For 9 films with (10-10) faces, surface energy, work function and density of states near the Fermi level were computed at the PBE level with SIESTA 5.4.2, as listed below.

\begin{tabular}{lrrrrr}
\hline
crystal & crystal structure & film & surface energy (J/m²) & work function (eV) & DOS within 0.2 eV of the Fermi level (states/eV per atom) \\
\hline
TiVC2(10-10) & R-3m & 5.2 Å & 3.795 & 3.798 & 0.581 \\
Os(10-10) & hcp & 11.9 Å & 3.671 & 4.909 & 0.914 \\
SiC(10-10) & NiAs type & 10.0 Å & 3.176 & 5.859 & 0.455 \\
HfN(10-10) & NiAs type & 10.9 Å & 2.237 & 3.133 & 0.380 \\
PtRh(10-10) & R-3m & 6.3 Å & 2.154 & 5.137 & 1.930 \\
Pd2Si(10-10) & P-62m & 22.6 Å & 1.497 & 4.539 & 0.222 \\
YAuSn(10-10) & P6\_3mc & 4.1 Å & 1.234 & 4.103 & 0.951 \\
TiS(10-10) & NiAs type & 11.3 Å & 1.128 & 3.746 & 0.869 \\
PtTe2(10-10) & CdI2 type & 7.0 Å & 0.419 & 4.956 & 0.228 \\
\hline
\end{tabular}

Knowing the work function of an entry says little about its density of states near the Fermi level in this table.